The table lists the maximum atomic spin moments of 13 crystals of three elements, calculated with r2SCAN in VASP. Crystal structures come from a prior relaxation with PBE. No calculation enters the mean atomic mass, which follows from the formula.

```
crystal  structure  max. spin moment of an atom (μB)  mean atomic mass (u)
Al2CoRh     P4/mmm                             0.607                  54.0
MgNiO2        R-3m                             1.648                  28.7
MnCrSe2       Imm2                             4.239                  66.2
MnAlNi6     P4/mmm                             3.645                  54.3
MoSn3S8       R-3m                             1.520                  59.0
HfCrN2       P-3m1                             2.560                  64.6
CaMnO3        Pnma                             2.831                  28.6
VPO4          Cmcm                             1.892                  24.3
GdH3O3      P6_3/m                             6.763                  29.8
NbCrO4        Cmmm                             2.839                  34.8
Mn3O2F4     Pmn2_1                             4.284                  30.3
MnFePt2      I-4m2                             3.948                 125.2
CoNiCu2       P3m1                             1.944                  61.2
```

Maximum atomic spin moment and mean atomic mass show no clear relation in this table. GdH3O3 has the largest maximum atomic spin moment in the table (6.763 μB), and Al2CoRh has the smallest (0.607 μB).